Entries: 10 crystals that contain ruthenium. Columns: volume per atom and formation energy, as calculated with PBEsol in the unnamed code.

| crystal | structure | volume per atom (Å³) | formation energy (eV/atom) |
|---|---|---|---|
| CoRu2Sn | Pm-3m | 14.2 | 0.200 |
| AlCu2Ru | Heusler | 12.5 | −0.017 |
| V3RuCN3 | P3m1 | 8.8 | −0.731 |
| CoIrRu | P3m1 | 12.7 | 0.091 |
| Al5CuRuW | P4/mmm | 14.0 | −0.301 |
| Al3Ni2Ru | P-3m1 | 12.3 | −0.657 |
| Co4PtRuSi6 | I-42m | 13.1 | −0.377 |
| Ru3MoSi2 | P4/mmm | 12.9 | −0.513 |
| SrCaRu2O6 | P4_2/mcm | 11.6 | −1.857 |
| Ni3Ru5Ge4 | Pmm2 | 13.1 | −0.095 |

- The volume per atom is largest for CoRu2Sn and smallest for V3RuCN3, at 14.2 Å³ and 8.8 Å³.
- Crystals with a larger volume per atom mostly have a higher formation energy.
- Not every pair follows this. For Al5CuRuW the volume per atom is 14.0 Å³, for CoIrRu it is 12.7 Å³, yet the formation energy of Al5CuRuW, at −0.301 eV/atom, is lower than the 0.091 eV/atom of CoIrRu.